Calculated electron affinity, minimum direct gap and ionisation energy for single layers

This table gathers the electron affinity, minimum direct gap and ionisation energy of 7 single layers, all computed at the HSE06@PBE level with GPAW. The crystal structures used here had previously been relaxed with r2SCAN.

| crystal | electron affinity (eV) | minimum direct gap (eV) | ionisation energy (eV) |
|---|---|---|---|
| Mg3SiPb2Cl18 | 6.0 | 2.904 | 8.9 |
| Tl2Se | 3.0 | 2.115 | 4.6 |
| NbS2Cl2 | 3.4 | 2.637 | 6.0 |
| ZrS2 | 4.8 | 2.901 | 7.0 |
| WSe2 | 3.3 | 2.004 | 5.3 |
| SnSeS | 5.1 | 2.154 | 6.7 |
| GeS | 3.1 | 2.460 | 5.5 |

Among these crystals, Mg3SiPb2Cl18 has the largest minimum direct gap, at 2.904 eV, and WSe2 the smallest, at 2.004 eV. Crystals with a larger minimum direct gap tend, on the whole, to have a higher ionisation energy as well.

The tendency does not hold everywhere. For Tl2Se, the minimum direct gap is 2.115 eV, above the 2.004 eV of WSe2, but the ionisation energy of Tl2Se, 4.6 eV, is lower than that of WSe2, 5.3 eV. For the 3 members of the table that contain selenium, the mean minimum direct gap comes to 2.091 eV. The other crystals reach a mean of 2.725 eV. Similar minimum direct gaps of 2.904 eV and 2.901 eV conceal a clear difference in ionisation energy between Mg3SiPb2Cl18 and ZrS2: 8.9 eV compared with 7.0 eV.